### Computed values of effective electron mass, band gap and effective hole mass in crystals that contain indium

Below are effective electron mass, band gap and effective hole mass for 8 crystals that contain indium. Every value is a calculated result. The calculations used revPBE and were run in VASP. The calculations start from structures that had already been relaxed with PBEsol. Calculations with revPBE usually underestimate band gaps compared with measurements.

| crystal | electron mass (mₑ) | band gap (eV) | hole mass (mₑ) |
|---|---|---|---|
| AlGaInAs3 (Pm) | 0.041 | 0.5 | 0.1 |
| AlGaInAs3 (Pc) | 0.043 | 0.6 | 0.1 |
| GaInO3 (Cm) | 0.190 | 1.3 | 1.9 |
| AlGaIn2O6 (R3) | 0.238 | 2.3 | 1.7 |
| Sc2Zn2AlInO8 (Cm) | 0.299 | 2.1 | 0.9 |
| Sc2GaIn2N5 (R3m) | 0.378 | 1.1 | 0.5 |
| ScInSiGeO7 (P1) | 0.451 | 3.5 | 2.1 |
| AlGaInB5N8 (Pm) | 0.758 | 2.6 | 1.0 |

Sorting by band gap gives a rough picture of the effective hole mass. Crystals with a larger band gap mostly also have a larger effective hole mass. The tendency does not hold for every pair. For AlGaInB5N8, the band gap is larger than for GaInO3 (2.6 eV and 1.3 eV), but the effective hole mass is smaller (1.0 mₑ and 1.9 mₑ). Averaged over the 4 crystals that contain oxygen, the effective hole mass is 1.6 mₑ. Averaged over the others, it is 0.4 mₑ.